## Net spin moment per atom and surface energy, computed for films with (10-10) faces

Values of net spin moment per atom and surface energy for 9 films with (10-10) faces are given below. They were computed with Quantum ESPRESSO using PBEsol.

| crystal | crystal structure | film | net moment per atom (μB) | surface energy (J/m²) |
|---|---|---|---|---|
| VPtSi(10-10) | P6_3/mmc | 7.3 Å | 0.003 | 1.87 |
| NiPt(10-10) | R-3m | 3.9 Å | 0.534 | 2.30 |
| Ni(10-10) | hcp | 8.5 Å | 0.679 | 2.37 |
| FeGe(10-10) | P6/mmm | 9.9 Å | 0.814 | 1.79 |
| MnNiTe2(10-10) | P-3m1 | 13.9 Å | 0.834 | 0.54 |
| MnPdTe2(10-10) | P-3m1 | 14.3 Å | 0.905 | 0.55 |
| CrPtSb2(10-10) | P-3m1 | 3.6 Å | 1.036 | 0.83 |
| MnFeTe2(10-10) | P-3m1 | 14.1 Å | 1.248 | 0.77 |
| CrFeTe2(10-10) | P-3m1 | 3.5 Å | 1.456 | 0.72 |

- A larger net spin moment per atom mostly goes with a lower surface energy.
- One exception: net spin moment per atom is 1.248 μB for MnFeTe2(10-10) and 0.834 μB for MnNiTe2(10-10), while surface energy is 0.77 J/m² for MnFeTe2(10-10) and 0.54 J/m² for MnNiTe2(10-10), so the surface energy of MnFeTe2(10-10) is higher despite its larger net spin moment per atom.
- A further exception is Ni(10-10), which has the larger net spin moment per atom (0.679 μB against 0.003 μB for VPtSi(10-10)), yet its surface energy is higher than that of VPtSi(10-10) (2.37 J/m² against 1.87 J/m²).
- Surface energy: maximum 2.37 J/m² for Ni(10-10), minimum 0.54 J/m² for MnNiTe2(10-10).